### Results for crystals of space group Imm2 that contain tungsten: formation energy and mean nearest-neighbour distance

MACE 0.3.16 was used with MACE-MPA-0 to calculate the formation energy and mean nearest-neighbour distance of 9 crystals of space group Imm2 that contain tungsten. The table gives the results.

| crystal | formation energy (eV/atom) | mean nearest-neighbour distance (Å) |
|---|---|---|
| Hf2Ti2WN5 | -1.44 | 2.166 |
| TiV2W3N6 | -0.72 | 2.123 |
| Ta3VWC5 | -0.44 | 2.178 |
| TiAl2Ni2W | -0.40 | 2.510 |
| PtWSe2S2 | -0.37 | 2.434 |
| WMoN2 | -0.33 | 2.165 |
| NiPtW | -0.25 | 2.669 |
| VW3Si4Ge4 | -0.19 | 2.602 |
| YTaW2Mo2 | 0.10 | 2.829 |

In mean nearest-neighbour distance, YTaW2Mo2 leads the table with 2.829 Å. TiV2W3N6 comes last with 2.123 Å. The mean nearest-neighbour distance tends to follow the formation energy. It is mostly larger where the formation energy is higher. WMoN2 is an exception. Its formation energy is higher than that of Ta3VWC5, -0.33 eV/atom against -0.44 eV/atom. Yet its mean nearest-neighbour distance is smaller, 2.165 Å against 2.178 Å.